The band gap and mean nearest-neighbour distance shown for the following 14 crystals that contain arsenic were obtained by calculation, with MS2 as the method and VASP 6.6.1 as the code. Unlike the other columns, the mean atomic mass is taken from the formula, not calculated.

```
crystal,mean atomic mass (u),band gap (eV),mean nearest-neighbour distance (Å)
InAs (zinc blende),94.9,0.000,2.641
SrPd2As2 (I4/mmm),90.1,0.000,2.694
RuAs2 (Pnnm),83.6,0.548,2.444
Ga3SbAsP (Cm),72.8,0.766,2.418
In4As3P (P-43m),89.4,0.223,2.596
Ca2Cd2SbAsI2 (Fmm2),94.4,1.395,2.780
Li3As (P6_3/mmc),23.9,0.845,2.530
AlGaAsP (R3m),50.7,1.703,2.384
Al3GaSb2As2 (Pm),68.0,1.055,2.504
BaFe2As2 (I4/mmm),79.8,0.000,2.503
In7BAs8 (Pmm2),88.4,0.000,2.493
Al2Ga2AsP3 (Amm2),45.2,1.669,2.371
AlGa2Sb2As (Imm2),80.8,0.541,2.560
CaCdAsI (Pmm2),88.6,1.367,2.761
```

Crystals with a larger mean nearest-neighbour distance tend to have a higher mean atomic mass as well. One exception is Li3As. Its mean nearest-neighbour distance of 2.530 Å is larger than the 2.444 Å of RuAs2, but its mean atomic mass, 23.9 u, is lower than that of RuAs2, 83.6 u. A further case is Al3GaSb2As2 compared with In7BAs8. Although Al3GaSb2As2 has the larger mean nearest-neighbour distance (2.504 Å versus 2.493 Å), its mean atomic mass is lower, at 68.0 u versus 88.4 u. At 2.780 Å, the mean nearest-neighbour distance of Ca2Cd2SbAsI2 is the largest in the set. At the other end is Al2Ga2AsP3, with 2.371 Å.